## Films with (001) faces compared by mean nearest-neighbour distance and density of states near the Fermi level

The table below lists the mean nearest-neighbour distance and density of states near the Fermi level of 10 films with (001) faces, as calculated with PBE in CP2K 2026.2.

| crystal | crystal structure | film | mean nearest-neighbour distance (Å) | DOS within 0.2 eV of the Fermi level (states/eV per atom) |
|---|---|---|---|---|
| Ba3Sr2Si5(001) | – | 10 Å, Sr at the surface | 2.87 | 0.57 |
| Ta(001) | bcc | 16.6 Å | 2.82 | 1.13 |
| TaW2(001) | Fmmm | 13.5 Å | 2.73 | 0.63 |
| NiPdGe(001) | P4/nmm | 18.6 Å | 2.45 | 0.19 |
| AlNi(001) | – | 10 Å, Al at the surface | 2.45 | 0.59 |
| HfC(001) | rock salt | 11.6 Å | 2.28 | 0.14 |
| NbC(001) | rock salt | 6.7 Å | 2.17 | 0.40 |
| IrO2(001) | rutile | 9.5 Å | 1.94 | 0.67 |
| Ni3B2C(001) | – | 9 Å, C at the surface | 1.89 | 0.54 |
| RuO2(001) | rutile | 4.6 Å | 1.88 | 0.74 |

Looking down the column for density of states near the Fermi level, we find the highest value for Ta(001) (1.13 states/eV per atom) and the lowest for HfC(001) (0.14 states/eV per atom). In this table, density of states near the Fermi level and mean nearest-neighbour distance show no clear relation to each other.